**Crystals of space group Fm-3m that contain sulfur: density and lattice parameter a**

Below are 9 crystals of space group Fm-3m that contain sulfur with their density and lattice parameter a. The values come from PET-OMAD-S calculations run in UPET 0.3.1. The mean atomic mass is given for reference. It is derived from the formula, not computed.

| crystal | density (g/cm³) | a (Å) | mean atomic mass (u) |
|---|---|---|---|
| Ba2LaSbS6 | 4.4 | 10.29 | 73 |
| Sr2CuWS6 | 4.9 | 9.38 | 61 |
| Ba2ScSbS6 | 4.3 | 9.90 | 63 |
| Co9S8 | 5.8 | 9.63 | 46 |
| ScTaPb2S6 | 6.1 | 9.67 | 83 |
| Ba2SbAsS6 | 4.6 | 9.87 | 66 |
| Cs2TaBiS6 | 5.2 | 10.28 | 85 |
| Mg2ScTaS6 | 3.5 | 9.62 | 47 |
| Ba3WS6 | 4.6 | 10.42 | 79 |

- The lattice parameter a ranges from 9.38 Å for Sr2CuWS6 to 10.42 Å for Ba3WS6.
- As a rule here, the lattice parameter a is larger in crystals whose mean atomic mass is higher.
- Not every crystal fits. Sr2CuWS6 has the higher mean atomic mass (61 u, against 46 u for Co9S8) but the smaller lattice parameter a (9.38 Å, against 9.63 Å).
- Of the crystals listed, 4 contain barium. Their mean lattice parameter a is 10.12 Å, while the remaining crystals average 9.72 Å.